**Computed minimum direct gap, Young's modulus and mean nearest-neighbour distance of crystals of four elements**

Each row is one of 13 crystals of four elements. The columns give the minimum direct gap, Young's modulus and mean nearest-neighbour distance. These are calculated values, obtained with PBEsol in the unnamed plane-wave code. Some of these crystals exist only on paper. The calculations do not show which ones can be made.

| crystal | structure | minimum direct gap (eV) | Young's modulus (GPa) | mean nearest-neighbour distance (Å) |
|---|---|---|---|---|
| LuYAl2O6 | Imm2 | 4.49 | 262.22 | 1.95 |
| ZrTiPb2O6 | R3m | 2.73 | 93.20 | 2.05 |
| Hf2GeSnO8 | Immm | 1.97 | 259.49 | 1.97 |
| Sr2CdSe2F2 | P-4m2 | 1.90 | 71.74 | 2.54 |
| SiGe2SnO8 | Cmm2 | 1.74 | 328.66 | 1.85 |
| MgZn2CdS4 | P3m1 | 1.61 | 63.03 | 2.36 |
| ScAl2InN4 | P3m1 | 1.56 | 168.11 | 1.96 |
| AlGaIn2O6 | Cm | 1.54 | 135.90 | 1.94 |
| Y2ScInN4 | Cm | 1.30 | 259.97 | 2.29 |
| MgCd3Se2S2 | P3m1 | 0.85 | 44.22 | 2.53 |
| Ba8Bi4H2O | I4/mmm | 0.47 | 50.99 | 2.93 |
| AlGaInAs3 | Imm2 | 0.45 | 89.36 | 2.49 |
| AlGaSbP | R3m | 0.41 | 94.99 | 2.44 |

The Young's modulus is highest for SiGe2SnO8 and lowest for MgCd3Se2S2. The values are 328.66 GPa and 44.22 GPa. Crystals with a larger mean nearest-neighbour distance mostly have a lower Young's modulus. There are exceptions.

The trend does not hold for Y2ScInN4 and AlGaIn2O6. Mean nearest-neighbour distance: 2.29 Å for Y2ScInN4, 1.94 Å for AlGaIn2O6. Young's modulus: 259.97 GPa for Y2ScInN4, 135.90 GPa for AlGaIn2O6. So Y2ScInN4 has the larger mean nearest-neighbour distance, but its Young's modulus is higher. Likewise, AlGaInAs3 has a larger mean nearest-neighbour distance than MgZn2CdS4, 2.49 Å against 2.36 Å, but a higher Young's modulus, 89.36 GPa against 63.03 GPa. Compare LuYAl2O6 (mean nearest-neighbour distance 1.95 Å, Young's modulus 262.22 GPa) with AlGaIn2O6 (mean nearest-neighbour distance 1.94 Å, Young's modulus 135.90 GPa). The mean nearest-neighbour distance is close, the Young's modulus is clearly different. The 3 crystals that contain cadmium have a mean Young's modulus of 59.66 GPa. The others have a mean of 174.29 GPa.